Using PBEsol as implemented in VASP 6.6.1, the effective electron mass, effective hole mass and density were calculated for 6 crystals of three elements. The results are shown below.

```
crystal              electron mass (mₑ)  hole mass (mₑ)  density (g/cm³)
NiCO3 (R-3c)                        2.5             1.9            4.508
Zn2In2O5 (P6_3/mmc)                 0.1             2.4            6.281
Li5AsO (F-43m)                      0.1             0.2            1.990
Mg5Se2S3 (Cm)                       0.2             0.9            2.609
Na2ZnBr4 (Pnma)                     0.4             1.1            3.475
LiAsSe2 (R3m)                       0.2             0.4            4.830
```

The density ranges from 1.990 g/cm³ for Li5AsO up to 6.281 g/cm³ for Zn2In2O5. If we order the crystals by density, the effective hole mass mostly increases along the list as well. Not every pair follows this. Although LiAsSe2 has a higher density than Na2ZnBr4 (4.830 g/cm³ against 3.475 g/cm³), its effective hole mass is smaller (0.4 mₑ against 1.1 mₑ).